Below: gap between filled and empty levels, maximum atomic spin moment, substitution energy and distance to the site's neighbours for 12 phosphorus-doped crystals, as calculated with PBE in VASP.

| crystal | crystal structure | defect | gap between filled and empty levels (eV) | max. spin moment of an atom (μB) | substitution energy (eV) | mean distance to neighbours (Å) |
|---|---|---|---|---|---|---|
| GeSn3O8 | Pmmm | P-doped, cell of 24 atoms | 0.00 | 0.31 | 5.411 | 2.404 |
| TaNbO5 | P2/m | P-doped, cell of 28 atoms | 0.26 | 0.33 | 6.780 | 2.294 |
| SnSiO4 | P2_1 | P-doped, cell of 24 atoms | 1.28 | 0.37 | 4.575 | 2.267 |
| SiO2 | C2 | P-doped, cell of 24 atoms | 1.49 | 0.37 | 5.480 | 2.241 |
| MgZnO2 | P3m1 | P-doped, cell of 36 atoms | 0.00 | 0.32 | 6.875 | 2.365 |
| Ba2ZrHfO6 | P4/mmm | P-doped, cell of 30 atoms | 0.19 | 0.31 | 7.467 | 2.489 |
| CaS | R-3m | P-doped, +1.2% biaxial strain in the (111) plane, cell of 32 atoms | 0.17 | 0.29 | 3.347 | 2.906 |
| ZrTiPb2O6 | Pmm2 | P-doped, cell of 30 atoms | 0.00 | 0.28 | 5.112 | 2.648 |
| SiGeO4 | C222_1 | P-doped, cell of 24 atoms | 1.35 | 0.38 | 5.060 | 2.259 |
| Mg2SeS | F-43m | P-doped, cell of 32 atoms | 0.00 | 0.28 | 3.256 | 2.555 |
| MgO | R-3m | P-doped, −2.4% biaxial strain in the (111) plane, cell of 32 atoms | 0.00 | 0.31 | 10.241 | 2.300 |
| BiSbTe2Se | – | P-doped, sheet, cell of 20 atoms | 0.00 | 0.10 | 1.373 | 2.977 |

In most cases, a crystal with a larger maximum atomic spin moment showed a smaller distance to the site's neighbours. One case ran the other way: P-doped CaS, with the larger maximum atomic spin moment (0.29 μB against 0.28 μB for P-doped Mg2SeS), had a distance to the site's neighbours of 2.906 Å, larger than the 2.555 Å of P-doped Mg2SeS.

Neutral defects only. Energies are for atoms exchanged with the pure elements.